# Maximum gap near the Fermi level and maximum atomic spin moment in a set of point defects in crystals that contain aluminium

The table gives the maximum gap near the Fermi level and maximum atomic spin moment of 10 point defects in crystals that contain aluminium, all of which I computed at the revTPSS level using VASP 6.6.1. All structures were relaxed with r2SCAN prior to the calculations reported here.

<table>
<tr><th>crystal</th><th>crystal structure</th><th>defect</th><th>max. gap near the Fermi level (eV)</th><th>max. spin moment of an atom (μB)</th></tr>
<tr><td>KAlSiO4</td><td>P31c</td><td>In-doped, cell of 42 atoms</td><td>4.28</td><td>0.1</td></tr>
<tr><td>ScAl3O6</td><td>R3</td><td>16.7% N</td><td>3.17</td><td>0.5</td></tr>
<tr><td>AlN</td><td>wurtzite</td><td>Al vacancy, cell of 35 atoms</td><td>2.97</td><td>0.4</td></tr>
<tr><td>ScAl2GaO6</td><td>R3</td><td>Sn-doped, cell of 40 atoms</td><td>2.92</td><td>0.3</td></tr>
<tr><td>LaY2AlO6</td><td>R3</td><td>16.7% N</td><td>2.39</td><td>0.5</td></tr>
<tr><td>Al3B4N7</td><td>R3m</td><td>4.76% C</td><td>2.30</td><td>0.3</td></tr>
<tr><td>AlBN2</td><td>P3m1</td><td>Ge-doped, cell of 36 atoms</td><td>2.04</td><td>0.2</td></tr>
<tr><td>HfTiAl4O10</td><td>Amm2</td><td>10% N</td><td>2.03</td><td>0.5</td></tr>
<tr><td>Al5InP6</td><td>C222</td><td>Al vacancy (site 3 of 3), cell of 23 atoms</td><td>1.01</td><td>0.1</td></tr>
<tr><td>Al3Ga2InN6</td><td>Cm</td><td>C-doped, cell of 36 atoms</td><td>0.93</td><td>0.3</td></tr>
</table>

Of all entries, In-doped KAlSiO4 has the largest maximum gap near the Fermi level (4.28 eV) and C-doped Al3Ga2InN6 the smallest (0.93 eV). Sorting the crystals by maximum gap near the Fermi level reveals no clear pattern in the maximum atomic spin moment. Among the crystals, 5 contain oxygen. Their mean maximum gap near the Fermi level is 2.96 eV, compared with 1.85 eV for the others. For Ge-doped AlBN2 and HfTiAl4O10 with 10% N, the maximum atomic spin moments (0.2 μB and 0.5 μB) differ clearly, although the maximum gaps near the Fermi level (2.04 eV and 2.03 eV) are nearly the same.